Using the unnamed code with DD-RSH-CAM+SOC, the minimum direct gaps were calculated for 6 crystals that contain silicon, and the table below gives the values. All calculations start from structures relaxed earlier with r2SCAN. Derived from the formula alone, the mean atomic mass is not a calculated result.

| crystal | minimum direct gap (eV) | mean atomic mass (u) |
|---|---|---|
| SiSn2PbO8 (Cmmm) | 3.180 | 50 |
| ZrTiSi2O8 (Immm) | 4.209 | 27 |
| SiGeSn2O8 (Cmmm) | 5.051 | 39 |
| HfSiSn2O8 (Cmmm) | 5.579 | 48 |
| Si3SnO8 (Immm) | 7.664 | 28 |
| Lu2Si2O7 (C2/m) | 8.699 | 47 |

The minimum direct gap spans from 3.180 eV for SiSn2PbO8 up to 8.699 eV for Lu2Si2O7. Here, mean atomic mass and minimum direct gap vary without any clear connection between them.